# Crystals of space group R-3: elastic constant C12, band gap and heat capacity at 300 K

This entry gives elastic constant C12, band gap and heat capacity at 300 K for 7 crystals of space group R-3. The values come from PBEsol calculations in VASP.

```json
[
  {"crystal": "MgGeSe3", "C12 (GPa)": 54, "band gap (eV)": 0.0, "isobaric heat capacity at 300 K (J/(K·mol of atoms))": 24},
  {"crystal": "MgTiSe3", "C12 (GPa)": 44, "band gap (eV)": 0.2, "isobaric heat capacity at 300 K (J/(K·mol of atoms))": 24},
  {"crystal": "MgGeS3", "C12 (GPa)": 64, "band gap (eV)": 0.8, "isobaric heat capacity at 300 K (J/(K·mol of atoms))": 23},
  {"crystal": "CaCdC2O6", "C12 (GPa)": 82, "band gap (eV)": 3.5, "isobaric heat capacity at 300 K (J/(K·mol of atoms))": 16},
  {"crystal": "CaMgGe2O6", "C12 (GPa)": 85, "band gap (eV)": 4.0, "isobaric heat capacity at 300 K (J/(K·mol of atoms))": 19},
  {"crystal": "CaMgC2O6", "C12 (GPa)": 71, "band gap (eV)": 5.0, "isobaric heat capacity at 300 K (J/(K·mol of atoms))": 16},
  {"crystal": "CaMgSi2O6", "C12 (GPa)": 91, "band gap (eV)": 5.2, "isobaric heat capacity at 300 K (J/(K·mol of atoms))": 17}
]
```

Elastic constant C12 ranges from 44 GPa for MgTiSe3 to 91 GPa for CaMgSi2O6. Elastic constant C12 and band gap tend to rise together. Where the elastic constant C12 is higher, the band gap is mostly larger. MgGeSe3 goes against this: its elastic constant C12 is higher than that of MgTiSe3 (54 GPa against 44 GPa), yet its band gap is smaller (0.0 eV against 0.2 eV). The 4 crystals that contain calcium have a mean elastic constant C12 of 82 GPa. The others have a mean elastic constant C12 of 54 GPa. The series CaMgC2O6 71 GPa, CaMgSi2O6 91 GPa, CaMgGe2O6 85 GPa replaces one element by the next one down its group. The elastic constant C12 goes up at some steps and down at others. Band gaps from PBEsol are usually smaller than measured ones.